For 17 films that contain bromine, the minimum direct gap, electron affinity, mean nearest-neighbour distance and surface energy below were calculated with PBEsol using the unnamed code.

| crystal | crystal structure | film | minimum direct gap (eV) | electron affinity (eV) | mean nearest-neighbour distance (Å) | surface energy (J/m²) |
|---|---|---|---|---|---|---|
| LiBr(001) | rock salt | 8.1 Å | 5.0 | 1.68 | 2.64 | 0.2 |
| RbBrO3(11-20) | R3m | 9.2 Å | 4.2 | 2.51 | 1.92 | 0.2 |
| Ca2BrCl3(11-20) | P-6m2 | 9.4 Å | 4.1 | 2.00 | 2.65 | 0.1 |
| Cs3Rb3IBr2Cl3(010) | Cmm2 | 8.7 Å | 4.0 | 1.28 | 3.46 | 0.2 |
| Na3I2Br(11-20) | P-6m2 | 6.5 Å | 3.5 | 2.38 | 2.95 | 0.2 |
| Mg2BrCl3(11-20) | P-6m2 | 10.8 Å | 3.0 | 3.64 | 2.43 | 0.1 |
| Cs3RbI2Br2(10-10) | R-3m | 7.4 Å | 3.0 | 1.75 | 3.47 | 0.2 |
| CdBiBrO2(010) | P2_1/m | 6.3 Å | 2.9 | 3.08 | 2.22 | 0.5 |
| AgBr(11-20) | wurtzite | 4.4 Å | 2.1 | 3.76 | 2.57 | 0.1 |
| CdSbS2Br(010) | C2/m | 7.8 Å | 1.8 | 4.29 | 2.54 | 0.3 |
| Cs2TiBr3Cl3(11-20) | R3m | 11.1 Å | 1.7 | 4.79 | 2.66 | 0.1 |
| Zn6As3BrCl2(10-10) | P31m | 6.2 Å | 1.5 | 3.95 | 2.36 | 0.2 |
| Cs2PtBr6(110) | Fm-3m | 15.0 Å | 1.3 | 5.04 | 2.74 | 0.1 |
| Rb2SiI5Br(100) | I4mm | 3.9 Å | 1.0 | 4.49 | 2.82 | 0.1 |
| GaAgBrN(11-20) | R3m | 6.6 Å | 1.0 | 4.87 | 2.11 | 0.5 |
| PbSbS2Br(100) | C2/m | 6.8 Å | 0.6 | 4.76 | 2.63 | 0.4 |
| RbPb2AsBr2(11-20) | P-6m2 | 6.4 Å | 0.6 | 3.88 | 3.02 | 0.3 |

- Crystals with a larger electron affinity mostly have a smaller minimum direct gap.
- The tendency fails for Cs2TiBr3Cl3(11-20) compared with RbPb2AsBr2(11-20): electron affinity 4.79 eV against 3.88 eV, yet minimum direct gap 1.7 eV against 0.6 eV, so its minimum direct gap is larger despite its larger electron affinity.
- Another exception concerns RbBrO3(11-20), whose electron affinity of 2.51 eV is larger than the 1.75 eV of Cs3RbI2Br2(10-10), but whose minimum direct gap of 4.2 eV is larger than the 3.0 eV of Cs3RbI2Br2(10-10).